The table gives minimum direct gaps for 12 crystals of space group Pm, calculated with LAK in VASP 6.6.1. The structures used here had been relaxed with PBE+D3(BJ). Mean atomic mass needs no calculation and is derived from the formula.

```
crystal       mean atomic mass (u)  minimum direct gap (eV)
BiSb3Te3Se3                  119.4                    0.287
ZrPtP2Cl2                     69.9                    0.334
WMo3Te2Se3S3                  88.3                    0.753
PtSnSe2S2                     89.3                    0.979
In4TeSe2S                     97.1                    1.007
Mo4Te2Se3S3                   81.0                    1.038
W3MoSe6S2                     98.8                    1.191
W3MoSe3S5                     87.1                    1.385
Sn4Se3S5                      72.7                    1.436
WMoS4                         68.0                    1.800
SnPb3O4                      100.5                    1.987
CdGeI4                       115.4                    2.638
```

Minimum direct gap ranges from 0.287 eV for BiSb3Te3Se3 to 2.638 eV for CdGeI4. In these data, minimum direct gap does not follow mean atomic mass in any clear way. For the 4 crystals that contain tellurium, the minimum direct gap averages 0.771 eV. The remaining crystals average 1.469 eV. Calculations of this kind do not establish that all of these crystals can be made. Some exist only on paper.